## Table of electron affinity, band gap and ionisation energy for sheets that contain gallium

The table below lists the electron affinity, band gap and ionisation energy of 11 sheets that contain gallium. I calculated all values with PBEsol in VASP.

<table>
<tr><th>crystal</th><th>electron affinity (eV)</th><th>band gap (eV)</th><th>ionisation energy (eV)</th></tr>
<tr><td>AlGaPBr</td><td>4.934</td><td>0.44</td><td>5.373</td></tr>
<tr><td>GaBi3Te6</td><td>4.886</td><td>0.35</td><td>5.237</td></tr>
<tr><td>CrGaBr6</td><td>4.799</td><td>1.61</td><td>6.413</td></tr>
<tr><td>Ga2Te3</td><td>4.458</td><td>0.00</td><td>4.587</td></tr>
<tr><td>Ga2In4TeSe5</td><td>4.356</td><td>1.12</td><td>5.476</td></tr>
<tr><td>Ga5In3Se8</td><td>4.162</td><td>1.78</td><td>5.946</td></tr>
<tr><td>GaCl3</td><td>3.911</td><td>3.97</td><td>7.883</td></tr>
<tr><td>Ga2InSe3</td><td>3.848</td><td>1.75</td><td>5.597</td></tr>
<tr><td>AlGaIn2Se4</td><td>3.847</td><td>1.50</td><td>5.351</td></tr>
<tr><td>GaIn2Te3</td><td>3.821</td><td>1.58</td><td>5.396</td></tr>
<tr><td>Al7GaTe4Se4</td><td>3.758</td><td>1.41</td><td>5.165</td></tr>
</table>

Crystals with a higher ionisation energy mostly have a larger band gap as well. The tendency does not hold for AlGaPBr and Al7GaTe4Se4. The ionisation energy of AlGaPBr is 5.373 eV and that of Al7GaTe4Se4 is 5.165 eV, but the band gap of AlGaPBr, 0.44 eV, is smaller than the 1.41 eV of Al7GaTe4Se4. The ionisation energy ranges from 4.587 eV for Ga2Te3 to 7.883 eV for GaCl3. If I take the 5 crystals that contain tellurium, their ionisation energies average 5.172 eV. For the rest of the table the average is 6.094 eV.